Computed lattice parameters a for crystals of space group P6_3cm that contain oxygen

The following table gives lattice parameters a for 8 crystals of space group P6_3cm that contain oxygen. The values were obtained with MACE-MPA-0, as implemented in MACE 0.3.16. The column with the mean atomic mass follows from the formula alone.

```
crystal	a (Å)	mean atomic mass (u)
Li8SiO6	5.4860	12.0
Li8CoO6	5.5592	14.0
Li8GeO6	5.5685	14.9
Li8TiO6	5.6071	13.3
Li8RhO6	5.6102	17.0
Li8IrO6	5.6621	22.9
ScAgO3	6.1973	40.2
YAgO3	6.5313	49.0
```

Among these crystals, the lattice parameter a is largest for YAgO3, at 6.5313 Å, and smallest for Li8SiO6, at 5.4860 Å. As a tendency, the lattice parameter a is larger for the crystals with a higher mean atomic mass.

The tendency fails for Li8CoO6 and Li8TiO6. Although Li8CoO6 has the higher mean atomic mass, 14.0 u against 13.3 u, its lattice parameter a of 5.5592 Å is smaller than the 5.6071 Å of Li8TiO6. Along Li8CoO6 5.5592 Å, Li8RhO6 5.6102 Å, Li8IrO6 5.6621 Å, where a single element moves down its group, the lattice parameter a grows at each step.